r2SCAN calculations performed in the unnamed code provide the longitudinal speed of sound, elastic constant C44 and transverse speed of sound of the 13 crystals that contain carbon collected here.

\begin{tabular}{lrrr}
\hline
crystal & longitudinal speed of sound (km/s) & C44 (GPa) & transverse speed of sound (km/s) \\
\hline
Na2PdC2 (P-3m1) & 4.9 & 9.41 & 2.56 \\
TaNbC2 (P-4m2) & 6.2 & 89.36 & 3.09 \\
TaVC2 (P-6m2) & 6.6 & 53.40 & 3.37 \\
HfC (rock salt) & 6.3 & 189.22 & 3.92 \\
NbMoSiC (P-6m2) & 7.3 & 198.83 & 4.00 \\
ZrNbMoC2 (R3m) & 7.3 & 99.75 & 4.13 \\
Zr2BC (P-3m1) & 7.4 & 163.84 & 4.21 \\
Ta3NbC4 (I4/mmm) & 7.1 & 190.84 & 4.26 \\
Ti3CdC (Pm-3m) & 7.1 & 97.88 & 4.31 \\
VWC2 (P-3m1) & 7.6 & 252.91 & 4.46 \\
HfTaNb2C4 (P4/mmm) & 7.4 & 188.14 & 4.48 \\
ZrNbC2 (P-3m1) & 8.7 & 213.41 & 5.28 \\
Si7GeC8 (P3m1) & 11.6 & 167.19 & 7.39 \\
\hline
\end{tabular}

With 7.39 km/s, Si7GeC8 has the highest transverse speed of sound of all entries, whereas the transverse speed of sound of Na2PdC2, 2.56 km/s, is the lowest. Transverse speed of sound and longitudinal speed of sound are positively correlated in this set: crystals whose transverse speed of sound is higher mostly have a higher longitudinal speed of sound. Ta3NbC4 and NbMoSiC run counter to this tendency. With 4.26 km/s, Ta3NbC4 has a higher transverse speed of sound than NbMoSiC with 4.00 km/s, but a lower longitudinal speed of sound: 7.1 km/s compared with 7.3 km/s.